Table of density of states near the Fermi level and Fermi velocity for crystals with the bcc structure

This table lists the density of states near the Fermi level and Fermi velocity of 8 crystals with the bcc structure, as calculated with PBEsol in PySCF.

| crystal | DOS within 0.2 eV of the Fermi level (states/eV per atom) | mean Fermi velocity (×10⁵ m/s) |
|---|---|---|
| Mo | 0.6 | 8.19 |
| Ti | 2.1 | 3.14 |
| Cu | 0.3 | 10.99 |
| W | 0.5 | 8.28 |
| Zr | 1.6 | 4.30 |
| Ta | 1.3 | 6.14 |
| Pb | 0.6 | 14.05 |
| Bi | 0.6 | 14.05 |

The table shows a tendency for a higher Fermi velocity to go along with a lower density of states near the Fermi level. Compared with W, Pb has the higher Fermi velocity (14.05 ×10⁵ m/s against 8.28 ×10⁵ m/s), yet its density of states near the Fermi level, at 0.6 states/eV per atom against 0.5 states/eV per atom, is higher.